## Results for gallium-doped crystals that contain tin: distance to the site's neighbours and change in volume per atom

The table lists the distance to the site's neighbours and change in volume per atom of 21 gallium-doped crystals that contain tin. All values come from calculations with SevenNet-l3i5 in SevenNet.

```
crystal     crystal structure                      defect  mean distance to neighbours (Å)  change in volume (%)
GeSn3O8                  Cmmm  Ga-doped, cell of 24 atoms                           2.0250                  -1.8
SnC                 rock salt  Ga-doped, cell of 32 atoms                           2.3748                  -1.4
Si3Ge4Sn                P-43m  Ga-doped, cell of 32 atoms                           2.4956                  -1.2
CdCu2SnSe4              I-42m  Ga-doped, cell of 32 atoms                           2.4748                  -1.5
MnSnO3                    R3c  Ga-doped, cell of 40 atoms                           2.0711                  -1.9
GeSn                     P3m1  Ga-doped, cell of 32 atoms                           2.5619                  -1.4
Sn3N4                  P6_3/m  Ga-doped, cell of 28 atoms                           1.9584                  -1.1
CdCu2SnS4               I-42m  Ga-doped, cell of 32 atoms                           2.3262                  -1.6
Ti6Sn2B                 P-62m  Ga-doped, cell of 27 atoms                           2.7841                  -1.3
SiGe2Sn3N8               Imm2  Ga-doped, cell of 28 atoms                           2.1344                  -0.2
Si5GeSnC5                P3m1  Ga-doped, cell of 48 atoms                           2.0505                   0.9
CaSnF6                    R-3  Ga-doped, cell of 32 atoms                           1.9336                  -2.5
Si5Sn                    P3m1  Ga-doped, cell of 24 atoms                           2.4549                   1.1
Zn3Al2SnO8                 Cm  Ga-doped, cell of 28 atoms                           1.9555                   1.2
GeSn2C                     Cm  Ga-doped, cell of 36 atoms                           2.0133                  -1.5
Si2Sn                      Cm  Ga-doped, cell of 36 atoms                           2.5214                  -1.2
HfSn3O8                  Pmmm  Ga-doped, cell of 24 atoms                           2.0445                  -1.4
Si7Sn                   I-42m  Ga-doped, cell of 32 atoms                           2.4577                  -1.0
CdSnO3                   Pnma  Ga-doped, cell of 40 atoms                           2.0574                  -0.8
Si4Ge5Sn                  I-4  Ga-doped, cell of 30 atoms                           2.4901                   0.6
CdSnAs2                 I-42d  Ga-doped, cell of 32 atoms                           2.5204                  -1.4
```

Knowing the distance to the site's neighbours of a crystal here says little about its change in volume per atom.